For 14 crystals of space group R3 that contain oxygen, the transverse speed of sound, density and volume per atom were calculated with PET-OMat-S, using UPET. The results are collected in the table that follows.

| crystal | transverse speed of sound (km/s) | density (g/cm³) | volume per atom (Å³) |
|---|---|---|---|
| Fe2SnPbO6 | 2.7 | 7.1 | 12.6 |
| ScAlBi2O6 | 2.7 | 7.7 | 12.7 |
| Al2FeRuO6 | 4.2 | 5.2 | 9.9 |
| Sc2AlGaO6 | 4.4 | 4.4 | 10.6 |
| ScGaBi2O6 | 2.4 | 7.8 | 13.3 |
| MnCoSn2O6 | 3.4 | 6.2 | 12.0 |
| WGe3Pb3O12 | 1.3 | 5.9 | 18.1 |
| AlFe3O6 | 4.5 | 4.8 | 10.1 |
| Li2ZrWO6 | 3.8 | 5.8 | 11.1 |
| NaLiHfWO6 | 3.4 | 6.8 | 11.9 |
| ScBBi2O6 | 2.1 | 6.6 | 14.4 |
| Li7VO6 | 4.6 | 2.6 | 8.8 |
| ZrMn2SnO6 | 3.6 | 5.6 | 12.4 |
| FeNi2TeO6 | 3.5 | 6.0 | 11.0 |

A higher transverse speed of sound usually goes along with a smaller volume per atom, although the pattern is not strict. One departure from the rule concerns ZrMn2SnO6 and NaLiHfWO6. Although ZrMn2SnO6 has the higher transverse speed of sound (3.6 km/s, compared with 3.4 km/s), its volume per atom of 12.4 Å³ is larger than the 11.9 Å³ of NaLiHfWO6.